# Films with (11-20) faces and their minimum direct gap, electron affinity and ionisation energy

Calculations with r2SCAN, run in VASP 6.6.1, provide the minimum direct gap, electron affinity and ionisation energy of the 11 films with (11-20) faces listed below. Before the calculations, the structures were relaxed with PBEsol.

```
crystal	crystal structure	film	minimum direct gap (eV)	electron affinity (eV)	ionisation energy (eV)
MoSi3C4(11-20)	P3m1	4.6 Å	0.218	4.97	5.2
InN(11-20)	wurtzite	10.6 Å	0.626	4.90	5.5
SiC3(11-20)	R3m	4.2 Å	0.696	4.09	4.8
Al5AsP2N2(11-20)	R3m	5.4 Å	0.849	4.52	5.4
SrAl2Si2(11-20)	P-3m1	8.4 Å	1.005	3.14	3.8
B2PN(11-20)	P3m1	10.1 Å	1.061	3.96	4.6
Pb2TeSe(11-20)	R-3m	8.9 Å	1.232	3.68	4.9
CsKZn2P2(11-20)	–	8 Å, Cs at the surface	1.643	1.46	3.1
CaZn2SbAs(11-20)	P3m1	4.3 Å	1.861	2.98	4.8
AlGa2In2P5(11-20)	R3m	4.0 Å	2.362	3.64	5.8
La2MgHfSO5(11-20)	–	11 Å, S at the surface	3.521	3.75	7.3
```

The minimum direct gap ranges from 0.218 eV for MoSi3C4(11-20) to 3.521 eV for La2MgHfSO5(11-20). A larger minimum direct gap is usually accompanied by a smaller electron affinity in this table. Not every pair follows the trend. La2MgHfSO5(11-20), whose minimum direct gap is larger than that of SrAl2Si2(11-20) (3.521 eV versus 1.005 eV), has an electron affinity of 3.75 eV, which is larger than the 3.14 eV found for SrAl2Si2(11-20). The 3 crystals that contain silicon have a mean minimum direct gap of 0.640 eV, compared with 1.644 eV for the others.